The table lists the elastic constants C33 of 11 crystals that contain bismuth, as calculated with LDA in SIESTA. Mean atomic masses are obtained from the formulas alone and were not calculated.

| crystal | mean atomic mass (u) | C33 (GPa) |
|---|---|---|
| Bi3Sb5 (R3m) | 154.5 | 53.6 |
| Bi4Te3Se3 (R-3m) | 145.6 | 58.9 |
| Ba4Bi2O (I4/mmm) | 140.5 | 70.3 |
| Bi2Se3 (R-3m) | 131.0 | 64.8 |
| In2BiP (P-4m2) | 117.4 | 72.2 |
| GaInBiAs (R3m) | 117.1 | 94.3 |
| Bi2SeO2 (I4/mmm) | 105.8 | 136.9 |
| Zn2BiBr (R3m) | 104.9 | 42.3 |
| Bi2S3 (R-3m) | 102.8 | 55.6 |
| Na6BiSb (P-6m2) | 58.6 | 52.6 |
| NaBiO3 (R3c) | 56.0 | 140.8 |

The values in the table give no indication of a clear link between the elastic constant C33 and the mean atomic mass. The highest elastic constant C33 in the table is found for NaBiO3 (140.8 GPa), the lowest for Zn2BiBr (42.3 GPa).